## Calculated formation energy, density and lattice parameter b of crystals of space group Pm that contain tellurium

Below are calculated values of the formation energy, density and lattice parameter b for 11 crystals of space group Pm that contain tellurium. The method is r2SCAN+D3(BJ), and the program is the unnamed code. Whether each crystal can be made is not settled by such calculations. Some of them exist only on paper.

| crystal | formation energy (eV/atom) | density (g/cm³) | b (Å) |
|---|---|---|---|
| Bi4Te2Se3S | -0.3499 | 7.43 | 4.214 |
| Bi2Sb2Te3S3 | -0.2577 | 6.36 | 4.137 |
| In2Bi2Te3S3 | -0.4454 | 6.47 | 4.071 |
| AsP3Te6 | 0.1396 | 5.70 | 3.940 |
| Ga2Bi2Te3S3 | -0.3443 | 6.42 | 3.933 |
| Al2Bi2Te3S3 | -0.5112 | 5.90 | 3.876 |
| VMo3Te8 | -0.3047 | 7.55 | 3.506 |
| Mo4Te3Se5 | -0.5675 | 7.16 | 3.388 |
| TiW3Te4S4 | -0.5719 | 7.70 | 3.281 |
| VW3Te4S4 | -0.5216 | 7.80 | 3.274 |
| VMo3Te4S4 | -0.6224 | 6.34 | 3.264 |

The table shows a link between the two properties. A higher formation energy mostly comes with a larger lattice parameter b. AsP3Te6 and Bi4Te2Se3S go against this tendency. The formation energy of AsP3Te6 is higher, 0.1396 eV/atom against -0.3499 eV/atom. Yet its lattice parameter b is smaller, 3.940 Å against 4.214 Å. The 5 crystals that contain bismuth have a mean lattice parameter b of 4.046 Å. For the others, the mean is 3.442 Å.